For 15 crystals that contain nitrogen, the volume per atom and Young's modulus were calculated in tblite with GFN1-xTB. The results are tabulated here.

| crystal | volume per atom (Å³) | Young's modulus (GPa) |
|---|---|---|
| B6PN5 (P-62m) | 9.861 | 177 |
| In6P5N (C222) | 24.931 | 68 |
| Al4As2PN (I-4) | 18.625 | 91 |
| ScIn5N6 (Cm) | 14.477 | 80 |
| Ti5C2N3 (R-3m) | 9.466 | 299 |
| B3PN2 (I-4m2) | 7.797 | 543 |
| HfTi5N6 (P2/m) | 9.277 | 283 |
| ZrTi7N8 (C2/m) | 9.203 | 289 |
| HfTi5C3N3 (Cm) | 9.809 | 306 |
| Al4In4P7N (Cm) | 22.617 | 76 |
| InB3N4 (P-43m) | 8.201 | 318 |
| ZrSi4GeN8 (Pm) | 11.967 | 130 |
| ScAlGa2In4N8 (C2) | 13.556 | 90 |
| B5P4N (Cm) | 10.619 | 338 |
| AlGa4As4N (I-4m2) | 20.916 | 78 |

In most cases, the Young's modulus is lower where the volume per atom is larger. B5P4N has a larger volume per atom than HfTi5N6 (10.619 Å³ against 9.277 Å³). Its Young's modulus is nevertheless higher: 338 GPa against 283 GPa. HfTi5C3N3 compared with ZrTi7N8 is an exception too. Although the volume per atom of HfTi5C3N3 is larger (9.809 Å³ against 9.203 Å³), its Young's modulus is higher: 306 GPa against 289 GPa. In6P5N has the largest volume per atom in the table (24.931 Å³), and B3PN2 has the smallest volume per atom (7.797 Å³).